**Density and Drude plasma energy of crystals that contain indium**

The table below lists the density and Drude plasma energy of 6 crystals that contain indium. I calculated all values with r2SCAN in the unnamed code.

```
crystal             density (g/cm³)  Drude plasma energy (eV)
InCu5 (R32)                   9.182                      8.00
In2Rh (P4/mmm)                8.719                      6.14
InCu2Sb (P-6m2)               8.090                      6.85
In2SbN (R3m)                  6.296                      3.46
Sc3In (Cu3Au type)            4.476                      3.30
SrMg2InGe (I4mm)              4.217                      4.12
```

A higher Drude plasma energy tends to come with a higher density here, although the pattern is not strict. Compare InCu2Sb with In2Rh: with Drude plasma energy values of 6.85 eV and 6.14 eV, the Drude plasma energy of InCu2Sb is higher. Its density, however, is lower, at 8.090 g/cm³ against 8.719 g/cm³. Of all entries, InCu5 has the highest density, at 9.182 g/cm³, and SrMg2InGe the lowest, at 4.217 g/cm³.